Calculations with r2SCAN in VASP gave the volume per atom and band gap shown here. The table contains 12 crystals of space group C2/c. Unlike the other columns, the mean atomic mass is fixed by the formula.

```json
[
  {"crystal": "Pd3Ir", "volume per atom (Å³)": 14.7, "mean atomic mass (u)": 128, "band gap (eV)": 0.00},
  {"crystal": "HfSnS4", "volume per atom (Å³)": 24.5, "mean atomic mass (u)": 71, "band gap (eV)": 1.21},
  {"crystal": "GeO2", "volume per atom (Å³)": 15.4, "mean atomic mass (u)": 35, "band gap (eV)": 4.25},
  {"crystal": "PdP2", "volume per atom (Å³)": 16.8, "mean atomic mass (u)": 56, "band gap (eV)": 0.56},
  {"crystal": "MgVF5", "volume per atom (Å³)": 12.2, "mean atomic mass (u)": 24, "band gap (eV)": 0.99},
  {"crystal": "CaC2", "volume per atom (Å³)": 16.2, "mean atomic mass (u)": 21, "band gap (eV)": 2.32},
  {"crystal": "K2As4S7", "volume per atom (Å³)": 25.8, "mean atomic mass (u)": 46, "band gap (eV)": 2.00},
  {"crystal": "Cu2PbO2", "volume per atom (Å³)": 15.1, "mean atomic mass (u)": 73, "band gap (eV)": 0.87},
  {"crystal": "NaCdBO3", "volume per atom (Å³)": 11.8, "mean atomic mass (u)": 32, "band gap (eV)": 2.70},
  {"crystal": "KSbS2", "volume per atom (Å³)": 29.8, "mean atomic mass (u)": 56, "band gap (eV)": 1.79},
  {"crystal": "K2CO3", "volume per atom (Å³)": 15.5, "mean atomic mass (u)": 23, "band gap (eV)": 4.64},
  {"crystal": "LuScTi2O7", "volume per atom (Å³)": 13.7, "mean atomic mass (u)": 39, "band gap (eV)": 4.06}
]
```

The largest band gap in the table belongs to K2CO3, at 4.64 eV. The smallest belongs to Pd3Ir, at 0.00 eV. As a rule, a higher mean atomic mass comes with a smaller band gap. The trend is clear but not strict.

GeO2 and CaC2 form an exception. The mean atomic mass of GeO2 is 35 u, against 21 u for CaC2. The band gap of GeO2 is 4.25 eV, which is larger than the 2.32 eV of CaC2. The 5 crystals that contain oxygen have a mean band gap of 3.30 eV. The other crystals have a mean of 1.27 eV.